### Band gap, formation energy and volume per atom in a set of crystals that contain gallium

Using VASP with r2SCAN, the band gap, formation energy and volume per atom of 9 crystals that contain gallium were calculated, and they are listed in the following table. The mean atomic mass in the table is not a calculated result but follows directly from the formula.

```
crystal       structure  band gap (eV)  mean atomic mass (u)  formation energy (eV/atom)  volume per atom (Å³)
GaIn2SbAs2        I-4m2            0.0                    95                      -0.306                 28.60
Ga4Ag3             Amm2            0.0                    86                       0.100                 17.68
Ca5Ga2As6          Pbam            0.4                    61                      -1.130                 23.97
GaIn5Sb6          P-4m2            0.0                   115                      -0.224                 34.22
Ga3As2N          Cmc2_1            1.1                    62                      -0.396                 18.17
AlGaInSb3            Pm            0.6                    96                      -0.230                 31.10
Al2Ga3In2BP8         Pm            1.0                    47                      -0.409                 20.36
Ga2Se3             R-3c            0.0                    75                      -0.485                 21.54
Y2GaInN4             Pm            1.0                    52                      -0.990                 15.78
```

The volume per atom of GaIn5Sb6, 34.22 Å³, is the largest value in the table, and that of Y2GaInN4, 15.78 Å³, is the smallest. The mean atomic mass and the volume per atom tend to rise together: a higher mean atomic mass usually goes with a larger volume per atom. Ga4Ag3 and Ca5Ga2As6 break the pattern. The mean atomic mass is 86 u for Ga4Ag3 and 61 u for Ca5Ga2As6, yet the volume per atom of Ga4Ag3, 17.68 Å³, is smaller than the 23.97 Å³ of Ca5Ga2As6. For the 3 crystals that contain antimony, the mean volume per atom comes to 31.31 Å³. The remaining crystals have a mean of 19.58 Å³.